Listed here are 11 point defects in crystals that contain phosphorus with their maximum gap near the Fermi level and distance to the site's neighbours, each obtained from a PBEsol calculation in the unnamed code.

| crystal | crystal structure | defect | max. gap near the Fermi level (eV) | mean distance to neighbours (Å) |
|---|---|---|---|---|
| AlPO4 | I-4 | Pb-doped, −1% biaxial strain in the (001) plane, cell of 48 atoms | 4.0 | 2.21 |
| GaP | zinc blende | Cl-doped, cell of 32 atoms | 1.1 | 2.64 |
| AlGaInP3 | P3m1 | Mg-doped, cell of 24 atoms | 1.1 | 2.49 |
| AlGa3InBP6 | P1 | As-doped, cell of 48 atoms | 1.0 | 2.44 |
| Ga2AsP | P-4m2 | Te-doped, cell of 32 atoms | 0.9 | 2.66 |
| K4ZnP2 | R-3m | Eu-doped, cell of 28 atoms | 0.9 | 3.55 |
| Ga3CuP2Se2 | P-4m2 | 12.5% Si | 0.5 | 2.35 |
| CdSnP2 | I-42d | Ga-doped, cell of 40 atoms | 0.4 | 2.37 |
| Al2SbP | P-4m2 | Ge-doped, cell of 32 atoms | 0.3 | 2.44 |
| ZnSnP2 | I-42d | N-doped, cell of 32 atoms | 0.3 | 2.12 |
| InP | wurtzite | 12.5% Sb | 0.2 | 2.73 |

Across these crystals, maximum gap near the Fermi level does not follow distance to the site's neighbours in any obvious way.